**Surface energy and mean nearest-neighbour distance of films that contain tungsten**

The table below lists the surface energy and mean nearest-neighbour distance of 12 films that contain tungsten, all calculated with SevenNet-l3i5 in SevenNet.

| crystal | crystal structure | film | surface energy (J/m²) | mean nearest-neighbour distance (Å) |
|---|---|---|---|---|
| W3Mo2(010) | Fmmm | 6.7 Å | 2.826 | 2.6653 |
| NbW2Mo2(010) | Cm | 9.0 Å | 2.756 | 2.6933 |
| AgW2(11-20) | CdI2 type | 4.6 Å | 2.531 | 2.5543 |
| Co2ReWP2(100) | Pmn2_1 | 7.6 Å | 1.854 | 2.2838 |
| NbWSi4(100) | C2/m | 8.0 Å | 1.585 | 2.6259 |
| W2B(101) | I4/mcm | 3.6 Å | 3.901 | 2.1174 |
| ZnWO4(010) | P2/c | 17.5 Å | 0.320 | 1.9090 |
| CuW(010) | Cmme | 8.2 Å | 2.599 | 2.5295 |
| VWSi4(110) | C2/m | 11.9 Å | 1.814 | 2.5146 |
| WN(10-10) | wurtzite | 5.1 Å | 1.188 | 1.9458 |
| ZrWN2(11-20) | P-6m2 | 7.3 Å | 0.578 | 2.0439 |
| Ti2NbWO8(001) | Immm | 3.4 Å | 0.972 | 1.9768 |

The mean nearest-neighbour distance spans from 1.9090 Å for ZnWO4(010) up to 2.6933 Å for NbW2Mo2(010). As a rule, though not a strict one, the crystals with a higher surface energy are also those with a larger mean nearest-neighbour distance. One exception is W2B(101) compared with NbWSi4(100). Although the surface energy of W2B(101) is higher, at 3.901 J/m² against 1.585 J/m², its mean nearest-neighbour distance of 2.1174 Å is smaller than the 2.6259 Å of NbWSi4(100).